This screening covered 11 crystals of two elements. Their densities were computed with PBEsol+D3 in GPAW 26.7.0 and are collected in the table. The mean atomic mass depends only on the formula, so it is not a result of the calculations.

| crystal | density (g/cm³) | mean atomic mass (u) |
|---|---|---|
| CrN (zinc blende) | 5.4 | 33.00 |
| PtS (P4_2/mmc) | 10.5 | 113.57 |
| SiTe2 (CdI2 type) | 6.1 | 94.43 |
| TiB2 (P6/mmm) | 4.7 | 23.16 |
| Rh3Ir (Cu3Au type) | 15.5 | 125.24 |
| TiAl3 (Cu3Au type) | 3.6 | 32.20 |
| HfB2 (P6/mmm) | 11.5 | 66.70 |
| ZnSe (zinc blende) | 5.5 | 72.18 |
| WSi2 (I4/mmm) | 10.1 | 80.00 |
| KI (rock salt) | 3.3 | 83.00 |
| Ta3Ru (Fm-3m) | 16.7 | 160.98 |

Of all the crystals in the table, Ta3Ru has the highest density (16.7 g/cm³) and KI has the lowest density (3.3 g/cm³). Crystals with a higher mean atomic mass tend to have a higher density as well, though not without exceptions. The rule does not hold for every pair. Although SiTe2 has the higher mean atomic mass (94.43 u, compared with 66.70 u for HfB2), its density of 6.1 g/cm³ is lower than the 11.5 g/cm³ of HfB2. The heavier atoms of SiTe2 are more than offset by the space they occupy. With a volume per atom of 25.73 Å³, against 9.66 Å³ for HfB2, SiTe2 ends up the less dense of the two.